This table gives the density and formation energy of 16 crystals that contain indium as calculated with HSE06 in VASP. The column of mean atomic mass comes from the formula, not from the calculations.

\begin{tabular}{lrrr}
\hline
crystal & density (g/cm³) & mean atomic mass (u) & formation energy (eV/atom) \\
\hline
In2BiAs (P-4m2) & 6.428 & 128.39 & -0.172 \\
In4GeSb2Te (I-42m) & 5.514 & 112.88 & -0.221 \\
InCdAgSe3 (Cc) & 5.543 & 95.34 & -0.611 \\
LaInAu2O4 (C2/m) & 8.634 & 88.96 & -1.620 \\
In6SbAsP4 (C222) & 5.079 & 84.12 & -0.289 \\
ZnIn2Se3S (Cm) & 4.995 & 80.57 & -0.734 \\
AlGa3In6P10 (C2) & 4.376 & 61.74 & -0.399 \\
GaIn3S6 (P1) & 3.864 & 60.65 & -0.669 \\
AlIn3O4 (Amm2) & 5.400 & 54.43 & -1.689 \\
ScInN2 (P4/nmm) & 6.522 & 46.95 & -0.923 \\
Sc2In2P3F3 (C2) & 3.800 & 46.95 & -1.833 \\
LiInS2 (R-3m) & 4.140 & 46.47 & -0.989 \\
Sc3In3WO12 (R3) & 6.302 & 45.01 & -2.590 \\
YSc2InN4 (P2/m) & 5.836 & 43.71 & -1.437 \\
Na2InH4IO4 (P4/nmm) & 3.329 & 29.64 & -1.335 \\
Na2InH4ClO4 (P4/nmm) & 2.718 & 22.02 & -1.405 \\
\hline
\end{tabular}

Crystals with a higher mean atomic mass tend to have a higher formation energy as well. The mean atomic mass of LaInAu2O4 is higher than that of ScInN2, 88.96 u compared with 46.95 u, and still its formation energy is lower: -1.620 eV/atom for LaInAu2O4, -0.923 eV/atom for ScInN2. A mean formation energy of -1.728 eV/atom is found for the 5 crystals that contain oxygen, compared with -0.752 eV/atom for all others. The formation energy spans from -2.590 eV/atom for Sc3In3WO12 to -0.172 eV/atom for In2BiAs.